Below are the density of states near the Fermi level and mean nearest-neighbour distance of 14 films that contain niobium. All values were calculated with LDA using GPAW.

```
crystal          crystal structure                     film  DOS within 0.2 eV of the Fermi level (states/eV per atom)  mean nearest-neighbour distance (Å)
NbW(100)                         –  10 Å, Nb at the surface                                                       1.22                               2.6702
Ta2NbC3(10-10)               P-3m1                   10.8 Å                                                       0.42                               2.0962
Nb2AsP(100)                   Imm2                    6.7 Å                                                       0.70                               2.4517
Ta3Nb2(001)                   C2/m                    5.1 Å                                                       1.08                               2.6865
TiNbO4(100)                P-42_1m                    4.7 Å                                                       0.59                               1.8462
TaNbW2O8(010)                 Cmmm                   10.4 Å                                                       0.48                               1.9453
Nb2W3Mo2(100)                 C2/m                    4.9 Å                                                       1.39                               2.6101
Hf3Nb2Ge10(001)                  –   9 Å, Nb at the surface                                                       0.36                               2.5979
Nb2V3Si10(001)                   –  10 Å, Nb at the surface                                                       0.64                               2.4721
NbAs2(100)                    C2/m                    4.0 Å                                                       0.73                               2.5230
NbNiSi(110)           half-Heusler                    5.9 Å                                                       0.58                               2.3501
Nb2NiW3(100)                     –  10 Å, Ni at the surface                                                       1.05                               2.5950
TiNbGa2(110)                  Pmmm                    6.8 Å                                                       0.92                               2.7063
Nb2ReW3(100)                     –  10 Å, Re at the surface                                                       1.15                               2.6323
```

As a rough rule here, the larger the mean nearest-neighbour distance, the higher the density of states near the Fermi level. A case that breaks the pattern is Hf3Nb2Ge10(001) next to Nb2AsP(100). Its mean nearest-neighbour distance is larger, 2.5979 Å compared with 2.4517 Å, and still its density of states near the Fermi level is lower, 0.36 states/eV per atom compared with 0.70 states/eV per atom. Of the crystals in the table, TiNbGa2(110) has the largest mean nearest-neighbour distance, at 2.7063 Å, and TiNbO4(100) the smallest, at 1.8462 Å.